Calculated elastic constant C33, elastic constant C12 and volume per atom for crystals that contain sulfur

For 9 crystals that contain sulfur, we calculated the elastic constant C33, elastic constant C12 and volume per atom with MACE-MPA-0, running MACE. Here is what came out.

```
crystal             C33 (GPa)  C12 (GPa)  volume per atom (Å³)
Cd5TeSe2S2 (I-4m2)       51.9       24.8                  29.7
AlInCu2S4 (P-3m1)       223.9       37.5                  21.0
InAuS2 (R-3m)           215.2       40.1                  24.8
Ba3CaRu2S9 (P-3m1)       78.2       48.7                  24.4
MnAg2SnS4 (I-42m)        59.4       49.3                  23.9
Sr2TiOsS6 (I4/m)        102.0       58.7                  21.0
ZrHfSiGeS8 (I-4)        149.9       59.3                  19.0
Co2SeS (P-6m2)          168.9       85.4                  13.8
CaRhSO2 (P4/mmm)         69.3      123.2                  15.7
```

Where the volume per atom is larger, the elastic constant C12 is usually lower. Compare Ba3CaRu2S9 with AlInCu2S4. The volume per atom is larger for Ba3CaRu2S9 (24.4 Å³ against 21.0 Å³), but the elastic constant C12 of Ba3CaRu2S9 is higher (48.7 GPa against 37.5 GPa).